Listed below are 9 crystals of space group Pc that contain sulfur together with their lattice parameter b and lattice parameter a, as calculated in VASP 6.6.1 at the PBE level. Some of these crystals exist only on paper, and calculations of this kind do not show whether all of them can be made.

| crystal | b (Å) | a (Å) |
|---|---|---|
| HfWS4 | 6.0488 | 6.08 |
| ZrWS4 | 6.0549 | 6.12 |
| HfVS4 | 6.0862 | 6.01 |
| Ru2SnSeS2 | 6.0942 | 6.22 |
| ZrHfS4 | 6.4074 | 6.09 |
| HfSnS4 | 6.5252 | 6.18 |
| ZrSnS4 | 6.5811 | 6.18 |
| GaAgSeS | 8.3520 | 6.88 |
| Zn3Cd3Te2Se2S2 | 8.5436 | 5.99 |

Knowing the lattice parameter a of a crystal here tells us little about its lattice parameter b. Compare HfVS4 and Zn3Cd3Te2Se2S2: their lattice parameters a are almost equal, at 6.01 Å and 5.99 Å, whereas their lattice parameters b differ markedly, at 6.0862 Å and 8.5436 Å. The 3 crystals that contain selenium have a mean lattice parameter a of 6.36 Å, the others a mean of 6.11 Å. For the lattice parameter a, the extremes are GaAgSeS (6.88 Å) and Zn3Cd3Te2Se2S2 (5.99 Å), the former being the largest and the latter the smallest.